For 7 crystals of space group P4/nmm that contain molybdenum, the elastic constant C44, mean nearest-neighbour distance, longitudinal speed of sound and bulk modulus were calculated with PBEsol using VASP, and the table gives the results.

| crystal | C44 (GPa) | mean nearest-neighbour distance (Å) | longitudinal speed of sound (km/s) | bulk modulus (GPa) |
|---|---|---|---|---|
| TaMoN | 147.6 | 2.1686 | 6.6 | 329 |
| WMo | 127.3 | 2.7194 | 5.7 | 304 |
| TaMo | 95.0 | 2.7464 | 5.2 | 246 |
| MoSiGe | 179.8 | 2.5968 | 7.3 | 197 |
| TiCuMo | 77.3 | 2.6108 | 6.1 | 187 |
| MoSiAs | 94.5 | 2.5494 | 6.4 | 178 |
| MoO3 | 45.8 | 1.8017 | 7.2 | 121 |

- At 179.8 GPa, the elastic constant C44 of MoSiGe is the highest in the set, and at 45.8 GPa, that of MoO3 is the lowest.
- The bulk modulus and the elastic constant C44 mostly rise together across the table.
- Compare WMo with MoSiGe: the bulk modulus is 304 GPa against 197 GPa, while the elastic constant C44 is 127.3 GPa against 179.8 GPa, so WMo has the lower elastic constant C44 despite the higher bulk modulus.